**Single layers that contain sulfur: net spin moment per atom and work function**

Each row gives one of 14 single layers that contain sulfur, with the net spin moment per atom and work function calculated with PBEsol in VASP.

```
crystal      net moment per atom (μB)  work function (eV)
ReW2MoSe4S4                     0.057               3.841
TiPS4                           0.074               4.984
TaVSe2S2                        0.167               5.078
Cr3S4                           1.326               5.281
NbCrSe2S2                       0.389               5.304
HfVSe2S2                        0.182               5.473
ZrVSe2S2                        0.173               5.477
Hf3VSe7S                        0.098               5.508
TaCrS4                          0.443               5.568
TiVS4                           0.027               5.579
Ti2VSnSe4S4                     0.089               5.585
VSnS4                           0.111               5.915
TiTaS4                          0.112               6.013
CrSbS4                          0.439               6.048
```

Of the crystals listed, CrSbS4 has the largest work function, at 6.048 eV, and ReW2MoSe4S4 the smallest, at 3.841 eV. In this table, the work function and the net spin moment per atom show no clear relation. The work function hardly separates Cr3S4 from NbCrSe2S2 (5.281 eV against 5.304 eV), while the net spin moment per atom does (1.326 μB against 0.389 μB).